**Log entry: density, formation energy and mean nearest-neighbour distance of crystals that contain tantalum**

Calculated values, PBE in VASP 6.6.1: density, formation energy and mean nearest-neighbour distance for 8 crystals that contain tantalum, one row per crystal.

| crystal | structure | density (g/cm³) | formation energy (eV/atom) | mean nearest-neighbour distance (Å) |
|---|---|---|---|---|
| Ta2Sn | P6_3/mmc | 13.851 | 0.1967 | 2.810 |
| TaW7 | P-4m2 | 18.313 | 0.0585 | 2.624 |
| Ta2ZnGe | Pmmm | 12.601 | 0.0316 | 2.852 |
| Ta8C5 | R-3m | 14.550 | -0.5960 | 2.190 |
| TaPb2BiO6 | P4/mmm | 9.506 | -1.5075 | 2.243 |
| LaTaPb2O6 | Pmm2 | 7.597 | -2.2731 | 2.099 |
| Ba2TaPO6 | P4/mmm | 6.952 | -2.4493 | 2.171 |
| BaSr2Ta3O9 | P4/mmm | 8.105 | -2.8672 | 2.204 |

The density and the formation energy tend to rise together in this table, although a few rows break the pattern. I note TaW7 as an exception. Against Ta2Sn, it has the higher density (18.313 g/cm³ against 13.851 g/cm³), while its formation energy is lower (0.0585 eV/atom against 0.1967 eV/atom). Taking only the 4 crystals that contain oxygen, I get a mean formation energy of -2.2743 eV/atom. The others give -0.0773 eV/atom. Of all rows, Ta2Sn shows the highest formation energy, at 0.1967 eV/atom. The lowest formation energy belongs to BaSr2Ta3O9, at -2.8672 eV/atom.